## Surface energy and mean nearest-neighbour distance of films with (010) faces

The table below lists the surface energy and mean nearest-neighbour distance of 11 films with (010) faces, all calculated with SevenNet-l3i5+D3(BJ) in SevenNet.

```
crystal	crystal structure	film	surface energy (J/m²)	mean nearest-neighbour distance (Å)
MgZnO2(010)	Cmmm	7.8 Å	3.18	1.922
HfO2(010)	P2_1/c	7.8 Å	2.63	2.008
Ga3AlN4(010)	Cm	8.0 Å	2.17	1.885
SiGeN2O(010)	Cm	6.0 Å	2.15	1.689
ZnGeN2(010)	Pna2_1	12.8 Å	2.10	1.881
YTaO4(010)	C2/c	5.5 Å	1.53	1.929
ZrHfO4(010)	P2_1/m	7.1 Å	1.31	2.032
Ba2LaNbO6(010)	C2/m	9.2 Å	1.28	2.177
Al2GaP3(010)	Cc	11.7 Å	1.08	2.335
AlGa3As2P2(010)	Cm	5.9 Å	1.00	2.366
YF3(010)	Pnma	10.4 Å	0.66	2.277
```

Crystals with a higher surface energy tend to have a smaller mean nearest-neighbour distance, though there are exceptions. Exceptions exist. Take MgZnO2(010): its surface energy, 3.18 J/m², is higher than that of SiGeN2O(010), 2.15 J/m². Yet its mean nearest-neighbour distance, 1.922 Å, is larger than that of SiGeN2O(010), 1.689 Å.

HfO2(010) and ZnGeN2(010) are another exception: HfO2(010) has the higher surface energy (2.63 J/m² against 2.10 J/m²), yet its mean nearest-neighbour distance is larger (2.008 Å against 1.881 Å). Of all entries, AlGa3As2P2(010) has the largest mean nearest-neighbour distance at 2.366 Å, and SiGeN2O(010) has the smallest mean nearest-neighbour distance at 1.689 Å.